Films with (010) faces that contain cobalt: mean nearest-neighbour distance and surface energy

This table covers 9 films with (010) faces that contain cobalt. For each one it gives the mean nearest-neighbour distance and surface energy. We calculated these with EAM, using LAMMPS 22 Jul 2025.

```
crystal         crystal structure   film  mean nearest-neighbour distance (Å)  surface energy (J/m²)
Fe2Co(010)                   Fmmm  6.0 Å                                 2.44                   1.67
Al7Co(010)                   C2/m  7.1 Å                                 2.61                   1.39
Fe3CoNiPt(010)               Amm2  3.7 Å                                 2.50                   2.21
Fe3Co2(010)                  Fmmm  4.0 Å                                 2.43                   1.73
CoNiCu(010)                  Imm2  8.8 Å                                 2.50                   1.82
FeCoNi(010)                  Imm2  3.5 Å                                 2.47                   1.89
Co3NiCu(010)                 Imm2  7.1 Å                                 2.49                   1.93
FeCo(010)                    Cmme  6.0 Å                                 2.43                   1.76
Fe3Co(010)                   Cmmm  7.9 Å                                 2.45                   1.60
```

The highest surface energy belongs to Fe3CoNiPt(010), with 2.21 J/m². The lowest surface energy belongs to Al7Co(010), with 1.39 J/m². There is no clear trend between mean nearest-neighbour distance and surface energy in this set of crystals. The 4 crystals that contain nickel have a mean surface energy of 1.96 J/m². For the rest, the mean is 1.63 J/m².